Crystals of space group I-4: density and band gap

Here we collect calculated values of the density and band gap for 14 crystals of space group I-4. Every value comes from PBE+D3(BJ) calculations run in GPAW.

| crystal | density (g/cm³) | band gap (eV) |
|---|---|---|
| AlGaCu2S4 | 3.952 | 1.23 |
| Ga2CdSe4 | 5.280 | 1.40 |
| Si4PbC5 | 5.464 | 1.94 |
| GaInCu2Se4 | 5.626 | 0.00 |
| BAsO4 | 3.586 | 4.35 |
| Ga2HgTe4 | 6.410 | 0.81 |
| GaInCu2S4 | 4.594 | 0.42 |
| Ga2HgS4 | 4.910 | 1.67 |
| Si4SnC5 | 4.290 | 1.64 |
| Si4GeC5 | 3.813 | 1.47 |
| GaInAg2Te4 | 5.977 | 0.27 |
| BPO4 | 2.756 | 7.31 |
| Ga2HgSe4 | 6.057 | 0.99 |
| GaInCu2Te4 | 6.021 | 0.28 |

The density ranges from 2.756 g/cm³ for BPO4 up to 6.410 g/cm³ for Ga2HgTe4. As a general trend, a crystal with a higher density tends to have a smaller band gap. One case running against this is Si4PbC5, whose density (5.464 g/cm³) exceeds that of AlGaCu2S4 (3.952 g/cm³) while its band gap (1.94 eV) is larger than that of AlGaCu2S4 (1.23 eV). Averaged over the 3 crystals that contain tellurium, the density is 6.136 g/cm³. For the remaining crystals it is 4.575 g/cm³. Some of these crystals exist only on paper, and calculations of this kind do not show whether all of them can be made.